We computed the substitution energy and distance to the site's neighbours of 12 cadmium-doped crystals at the PET-OMat-S level in UPET, and the table gathers the values.

```
crystal     crystal structure                      defect  substitution energy (eV)  mean distance to neighbours (Å)
Al3AsP2                  Imm2  Cd-doped, cell of 30 atoms                     1.538                           2.5846
Ba2TaAlO6              P4/mmm  Cd-doped, cell of 40 atoms                     4.570                           2.3171
Ba2In2O5                 Ima2  Cd-doped, cell of 36 atoms                     2.108                           2.3415
SnO2                     Pbcn  Cd-doped, cell of 24 atoms                     5.194                           2.2351
InSb              zinc blende  Cd-doped, cell of 32 atoms                     0.347                           2.8377
GaAlN2                     Cm  Cd-doped, cell of 36 atoms                     5.135                           2.2022
NaMo3S3                P6_3/m  Cd-doped, cell of 28 atoms                     1.985                           3.3402
AlInO3                    R32  Cd-doped, cell of 40 atoms                     2.130                           2.3384
In                     I4/mmm  Cd-doped, cell of 27 atoms                     0.025                           3.3688
Li2Ta2PbO7             I4/mmm  Cd-doped, cell of 24 atoms                     3.506                           2.2351
NbAl3                  I4/mmm  Cd-doped, cell of 36 atoms                     1.078                           2.8754
ZnSnAs2                 I-42d  Cd-doped, cell of 32 atoms                     0.348                           2.6460
```

On the whole, the substitution energy falls as the distance to the site's neighbours rises. Cd-doped NaMo3S3 and Cd-doped ZnSnAs2 run against this pattern. Cd-doped NaMo3S3 has the larger distance to the site's neighbours (3.3402 Å vs. 2.6460 Å), and still its substitution energy, 1.985 eV, is higher than the 0.348 eV found for Cd-doped ZnSnAs2. For Cd-doped Ba2TaAlO6 and Cd-doped Ba2In2O5 the distance to the site's neighbours is nearly the same, 2.3171 Å and 2.3415 Å, whereas the substitution energy differs clearly: 4.570 eV for Cd-doped Ba2TaAlO6 and 2.108 eV for Cd-doped Ba2In2O5. Of all the entries, Cd-doped SnO2 reaches the highest substitution energy (5.194 eV), while Cd-doped In has the lowest substitution energy (0.025 eV). Splitting the table, we find a mean substitution energy of 3.502 eV for the 5 crystals that contain oxygen and of 1.494 eV for all others. We treat the defects as neutral and take their energies with respect to exchanging atoms with the pure elements.